Volume per atom and density of crystals of three elements

Below are 14 crystals of three elements with their volume per atom and density, calculated with BEEF-vdW using VASP. The mean atomic mass is not a calculated result. It follows from the formula.

| crystal | structure | volume per atom (Å³) | density (g/cm³) | mean atomic mass (u) |
|---|---|---|---|---|
| AlIn4As5 | R3m | 28.8 | 5.0 | 86.1 |
| NiPdGe2 | P2_1/m | 15.5 | 8.3 | 77.6 |
| HfSn3O8 | I-42m | 11.9 | 7.7 | 55.2 |
| Ta2PtW | Ama2 | 17.1 | 18.0 | 185.2 |
| TaMoSi | P-62m | 15.4 | 10.9 | 101.7 |
| ZrSnO4 | Pmmn | 11.9 | 6.4 | 45.7 |
| MgZnSi | half-Heusler | 19.2 | 3.4 | 39.3 |
| YAl4Ni3 | Im-3m | 15.4 | 5.0 | 46.6 |
| BaSrO4 | Cmmm | 16.2 | 4.9 | 48.2 |
| Hf3SnO8 | I-42m | 11.5 | 9.4 | 65.2 |
| AlAgS2 | I-42d | 22.0 | 3.7 | 49.7 |
| In3As2N | Cmc2_1 | 24.6 | 5.7 | 84.7 |
| Ti3NiS6 | R-3 | 17.2 | 3.8 | 39.5 |
| TiPtGe | half-Heusler | 18.1 | 9.7 | 105.2 |

On the whole, the density and the mean atomic mass rise together, though not in every case. HfSn3O8 and AlIn4As5 run the other way. The density of HfSn3O8, at 7.7 g/cm³, is higher than the 5.0 g/cm³ of AlIn4As5, yet the mean atomic mass of HfSn3O8 is lower, at 55.2 u against 86.1 u. AlIn4As5 has heavier atoms than HfSn3O8, yet it is less dense. Its atoms just take up more space: 28.8 Å³ each for AlIn4As5, 11.9 Å³ for HfSn3O8. The 3 crystals that contain aluminium have a mean density of 4.6 g/cm³, the rest one of 8.0 g/cm³.